Each row of the table is one of 8 films that contain oxygen. The mean nearest-neighbour distance, work function and surface energy are given for each. The calculations used PW91 and were run in SIESTA 5.4.2.

```
crystal         crystal structure   film  mean nearest-neighbour distance (Å)  work function (eV)  surface energy (J/m²)
OsO2(001)                  rutile  8.0 Å                               1.9161               3.867                    2.1
CuRhO2(10-10)                R-3m  4.5 Å                               1.8707               5.737                    1.1
RuWO4(010)                   Cmmm  6.8 Å                               1.9593               5.342                    1.1
MnO2(100)                  rutile  8.9 Å                               1.8548               6.757                    1.0
CuO(101)                 P4_2/mmc  7.7 Å                               1.8869               5.512                    0.8
LaCuSbO(100)               P4/nmm  4.1 Å                               2.4162               4.220                    0.7
ZnCdO2(110)                P4/mmm  6.8 Å                               2.1910               4.553                    0.6
Li2NiAuO4(100)              I-4m2  8.6 Å                               1.9892               4.984                    0.3
```

Which crystal has the largest work function? It is MnO2(100), at 6.757 eV. The smallest belongs to OsO2(001), at 3.867 eV. Now compare work function and mean nearest-neighbour distance. Crystals with a larger work function mostly have a smaller mean nearest-neighbour distance. This is a tendency, not a strict rule. Not every pair follows the trend. For ZnCdO2(110) the work function is 4.553 eV and the mean nearest-neighbour distance is 2.1910 Å. For OsO2(001) they are 3.867 eV and 1.9161 Å. So ZnCdO2(110) has the larger work function, but its mean nearest-neighbour distance is larger.